For 7 sheets that contain bromine, band gap and mean nearest-neighbour distance were calculated with r2SCAN+D3(BJ)-ATM, using the unnamed code. The results are collected below.

```
crystal              form  band gap (eV)  mean nearest-neighbour distance (Å)
CaCdBr4      single layer           4.04                                2.814
Zr4BrN4Cl3   single layer           2.26                                2.311
Zr8IBrN8Cl6  single layer           2.26                                2.319
NbBr2O           2 layers           1.12                                2.223
Ti4BrN4Cl3   single layer           0.89                                2.157
MoPBr        single layer           0.37                                2.509
TiPBr            5 layers           0.00                                2.493
```

The largest mean nearest-neighbour distance belongs to CaCdBr4 with 2.814 Å, the smallest mean nearest-neighbour distance to Ti4BrN4Cl3 with 2.157 Å. Knowing the band gap of a crystal in this table says little about its mean nearest-neighbour distance.